### Table of minimum direct gap and effective hole mass for crystals of four elements

With PBEsol in CP2K 2026.2, the minimum direct gap and effective hole mass were calculated for 10 crystals of four elements, and the table collects the results. The geometries come from an earlier relaxation with HSE06.

```
crystal     structure  minimum direct gap (eV)  hole mass (mₑ)
SrAlGaSe4      P4/nbm                    1.924            0.68
Zn2SiSnO6          R3                    2.506            2.19
ZnCd4Te4Se      I-4m2                    0.505            0.12
LuAl2BiO6      P4/mmm                    2.959            0.95
HfCd4SiO8        P2/m                    1.192            2.59
Ba3Zr2TiO9      P-3m1                    2.672            1.11
ZnAl4As4Se        R3m                    1.479            0.28
LaLuAl2O6      P4/mmm                    3.273            0.77
Cd4SiSnO8        P2/m                    0.670            5.28
LuYAl2O6       P4/mmm                    3.149            0.72
```

No crystal in the table exceeds the effective hole mass of Cd4SiSnO8 (5.28 mₑ), and none falls below that of ZnCd4Te4Se (0.12 mₑ). No clear relation between minimum direct gap and effective hole mass emerges from the table. A mean effective hole mass of 3.35 mₑ holds for the 3 crystals that contain silicon, and one of 0.66 mₑ for the others.